Here we have 7 films with (110) faces, and the table gives their work function and mean nearest-neighbour distance as we calculate them with r2SCAN+SOC in the unnamed code.

```
crystal       crystal structure    film  work function (eV)  mean nearest-neighbour distance (Å)
TaMoN(110)               P4/nmm   6.5 Å               3.787                                 2.15
PbBi(110)                P4/mmm  12.5 Å               3.828                                 3.42
TaAlCu2(110)             P4/mmm   4.0 Å               4.290                                 2.53
VRu(110)              CsCl type   4.2 Å               4.706                                 2.47
VRh8(110)                I4/mmm  11.3 Å               4.828                                 2.60
InAs(110)             rock salt   8.0 Å               4.876                                 2.71
IrGeP(110)               Pmn2_1  10.1 Å               4.931                                 2.33
```

We find no clear link between work function and mean nearest-neighbour distance across this table. The work function doesn't separate TaMoN(110) from PbBi(110) (3.787 eV against 3.828 eV), but the mean nearest-neighbour distance does: 2.15 Å against 3.42 Å. PbBi(110) has the largest mean nearest-neighbour distance in the table, 3.42 Å, and TaMoN(110) has the smallest, 2.15 Å.